The table below lists the maximum gap near the Fermi level and defect formation energy of 9 lithium interstitials, as calculated with PBE in VASP.

| crystal | crystal structure | defect | max. gap near the Fermi level (eV) | defect formation energy (eV) |
|---|---|---|---|---|
| MgZnO2 | Cm | Li interstitial, cell of 37 atoms | 1.895 | 0.60 |
| WO3 | P-42_1m | Li interstitial, cell of 33 atoms | 0.832 | -2.37 |
| Zn3P2 | P4_2/nmc | Li interstitial, cell of 41 atoms | 0.298 | -0.42 |
| Sc3InN4 | Pmmm | Li interstitial, cell of 33 atoms | 0.854 | 2.47 |
| SiGe | Pmma | Li interstitial, cell of 33 atoms | 0.231 | 0.26 |
| InAlN2 | P3m1 | Li interstitial, +1.5% biaxial strain in the (0001) plane, cell of 37 atoms | 0.900 | 0.92 |
| Al2O3 | Pbcn | Li interstitial, cell of 41 atoms | 5.233 | 5.49 |
| MgO | rock salt | Li interstitial, cell of 55 atoms | 4.496 | 4.94 |
| ScAl2InN4 | Pm | Li interstitial, cell of 33 atoms | 1.905 | 1.58 |

On the whole, crystals with a larger maximum gap near the Fermi level also have a higher defect formation energy. One exception is the Li interstitial in MgZnO2. Its maximum gap near the Fermi level of 1.895 eV exceeds the 0.854 eV of the Li interstitial in Sc3InN4, while its defect formation energy, at 0.60 eV, is lower than that of the Li interstitial in Sc3InN4, at 2.47 eV. A second exception is found in the Li interstitial in WO3 and the Li interstitial in SiGe: the Li interstitial in WO3 has the larger maximum gap near the Fermi level (0.832 eV against 0.231 eV), yet its defect formation energy of -2.37 eV is lower than that of the Li interstitial in SiGe, which is 0.26 eV. Among these crystals, the Li interstitial in Al2O3 has the highest defect formation energy and the Li interstitial in WO3 the lowest. The defects are taken to be neutral, and their energies refer to atoms exchanged with the pure elements.